## A table of maximum atomic spin moment, Young's modulus and Drude plasma energy for crystals that contain platinum

The table below lists the maximum atomic spin moment, Young's modulus and Drude plasma energy of 6 crystals that contain platinum, all calculated with PBEsol in VASP.

\begin{tabular}{lrrrr}
\hline
crystal & structure & max. spin moment of an atom (μB) & Young's modulus (GPa) & Drude plasma energy (eV) \\
\hline
MgTiPt2 & P4/mmm & 0.239 & 208.36 & 5.0 \\
Al2CoPt & P4/mmm & 0.726 & 183.64 & 5.9 \\
VPtSi & half-Heusler & 1.001 & 141.44 & 2.2 \\
CoNiPt2 & I4/mmm & 1.877 & 304.59 & 6.4 \\
FeCoPt & Imm2 & 2.700 & 225.16 & 5.7 \\
FeNiPt2 & P4/mmm & 3.112 & 280.47 & 6.1 \\
\hline
\end{tabular}

In most rows, Young's modulus and Drude plasma energy move together: a higher Young's modulus usually comes with a higher Drude plasma energy. One pair that goes against it is MgTiPt2 and Al2CoPt. Although MgTiPt2 has the higher Young's modulus, 208.36 GPa compared with 183.64 GPa, its Drude plasma energy of 5.0 eV is lower than the 5.9 eV of Al2CoPt. Of all the crystals listed, CoNiPt2 has the highest Young's modulus (304.59 GPa) and VPtSi the lowest Young's modulus (141.44 GPa).